For 15 films with (110) faces we calculated the band gap and ionisation energy with PBEsol, using VASP 6.6.1, and collected the results in the table below.

\begin{tabular}{lrrrr}
\hline
crystal & crystal structure & film & band gap (eV) & ionisation energy (eV) \\
\hline
YScInN3(110) & I4mm & 7.0 Å & 0.9 & 3.8 \\
SrSe(110) & rock salt & 6.6 Å & 1.1 & 3.8 \\
Mg2Sn(110) & antifluorite & 4.8 Å & 0.5 & 3.8 \\
NaAgO(110) & I4/mmm & 13.2 Å & 1.5 & 4.0 \\
InSb(110) & – & 9 Å, Sb at the surface & 0.7 & 4.5 \\
Mg3Zn2O5(110) & I4/mmm & 4.2 Å & 1.7 & 4.8 \\
Sn(110) & diamond & 4.6 Å, H-capped & 1.3 & 4.9 \\
HfNF(110) & half-Heusler & 5.4 Å & 2.7 & 5.0 \\
Li2S(110) & antifluorite & 12.0 Å & 3.5 & 5.4 \\
SiTe2(110) & I-42d & 15.5 Å & 0.9 & 5.4 \\
MgCdTe2(110) & I-42d & 6.9 Å & 1.9 & 5.5 \\
ZnSe(110) & zinc blende & 6.1 Å & 1.9 & 5.7 \\
ZnBeO2(110) & I-42d & 7.5 Å & 2.7 & 6.3 \\
TiO2(110) & C2/m & 10.7 Å & 2.8 & 7.3 \\
Mg2P2O7(110) & C2/m & 15.0 Å & 5.0 & 7.4 \\
\hline
\end{tabular}

The band gap ranges from 0.5 eV for Mg2Sn(110) to 5.0 eV for Mg2P2O7(110). Across the table, a larger band gap tends to go with a higher ionisation energy. Compare NaAgO(110) with SiTe2(110). Although NaAgO(110) has the larger band gap (1.5 eV, against 0.9 eV), its ionisation energy of 4.0 eV is lower than the 5.4 eV of SiTe2(110).